The table lists 16 point defects in crystals that contain germanium with their maximum shift of a host atom, outward shift of the neighbours and defect formation energy, calculated with PET-OMAD-S in UPET.

| crystal | crystal structure | defect | max. shift of a host atom (Å) | mean outward shift of neighbours (Å) | defect formation energy (eV) |
|---|---|---|---|---|---|
| Si4Ge2SnC3 | P3m1 | Si-on-Ge antisite (3-fold site), cell of 30 atoms | 0.04 | 0.0 | -0.20 |
| Ge3TeSeS | Cm | Ge-on-Se antisite, cell of 24 atoms | 0.19 | -0.1 | 1.26 |
| W4Si5Ge3 | Cm | Si-on-Ge antisite (site 1 of 3), cell of 36 atoms | 0.03 | 0.0 | -0.65 |
| GeTe | R3m | Ge vacancy, −1.5% biaxial strain in the (0001) plane, cell of 31 atoms | 0.15 | 0.0 | 0.40 |
| Ge3C | P3m1 | Ge vacancy (site 6 of 6), cell of 31 atoms | 2.12 | 0.0 | 0.74 |
| La2ZnPtGe2 | P-6m2 | Pt vacancy, cell of 23 atoms | 0.05 | 0.0 | 2.37 |
| Ta3Ge | Pm-3n | Ge-on-Ta antisite, cell of 32 atoms | 0.10 | 0.0 | 1.34 |
| GeSe | R3m | Se vacancy, cell of 31 atoms | 1.00 | -0.2 | 2.04 |
| Ge | P6_3/mmc | Ge vacancy (site 1 of 2), cell of 71 atoms | 0.58 | -0.5 | 1.91 |
| Si9GeC4 | Cm | C vacancy (site 4 of 4), cell of 41 atoms | 1.42 | -0.2 | 0.22 |
| SiGe3Sn2N8 | Cm | N vacancy (site 5 of 6), cell of 27 atoms | 0.35 | 0.0 | 1.62 |
| Ge5Sn3 | P-43m | Sn-on-Ge antisite (next to 1 Ge and 3 Sn), cell of 32 atoms | 0.13 | 0.1 | -0.02 |
| Si7Ge2SnC6 | Pm | Sn-on-Si antisite (site 7 of 7), cell of 32 atoms | 0.21 | 0.2 | 2.28 |
| Si3Ge2Sn2C3 | R3m | Ge vacancy (3-fold site), cell of 29 atoms | 0.56 | -0.5 | 0.95 |
| ZnGeP2 | P-4m2 | P-on-Zn antisite, cell of 32 atoms | 0.10 | -0.1 | 2.57 |
| Si4Ge5Sn2C | Cm | Ge vacancy (site 2 of 5), cell of 23 atoms | 1.68 | -0.5 | 1.34 |

The defect formation energy of the P-on-Zn antisite in ZnGeP2, 2.57 eV, is the highest defect formation energy in the table. At the other end stands the Si-on-Ge antisite in W4Si5Ge3 with -0.65 eV. The outward shift of the neighbours is of no clear help in judging the defect formation energy for these crystals. Only neutral defects were considered, and atoms were taken as exchanged with the pure elements.